# Calculated elastic constant C11, elastic constant C12 and lattice parameter a across crystals with the fluorite structure

The table below lists the elastic constant C11, elastic constant C12 and lattice parameter a of 14 crystals with the fluorite structure, all calculated with MACE-MPA-0 in MACE 0.3.16.

```
crystal  C11 (GPa)  C12 (GPa)  a (Å)
ZrO2         509.4       91.9   5.16
VH2          301.9      146.1   4.21
NbH2         301.7      195.7   4.55
MgF2         266.9       15.4   4.97
NiPt2        198.4      164.4   5.77
ZrS2         162.6       71.8   6.26
HgF2         139.2       72.4   5.67
PtSn2        132.1       59.4   6.56
NiCu2        106.8       93.5   5.53
ZrSe2        105.7       63.0   6.59
BaF2          85.8       40.9   6.30
SrCl2         71.7       19.8   7.03
AlGa2         44.3       41.9   6.24
HgSn2         36.0       38.2   7.10
```

The table spans elastic constant C11 values from 36.0 GPa for HgSn2 up to 509.4 GPa for ZrO2. On the whole, lattice parameter a and elastic constant C11 pull in opposite directions here: where the lattice parameter a is larger, the elastic constant C11 is usually lower.

Exceptions exist. For ZrS2, the lattice parameter a is 6.26 Å and the elastic constant C11 162.6 GPa, for NiCu2 they are 5.53 Å and 106.8 GPa, so the lattice parameter a of ZrS2 is larger while its elastic constant C11 is higher. The same happens with PtSn2 and AlGa2: PtSn2 has a larger lattice parameter a than AlGa2 (6.56 Å vs. 6.24 Å) but a higher elastic constant C11 (132.1 GPa vs. 44.3 GPa).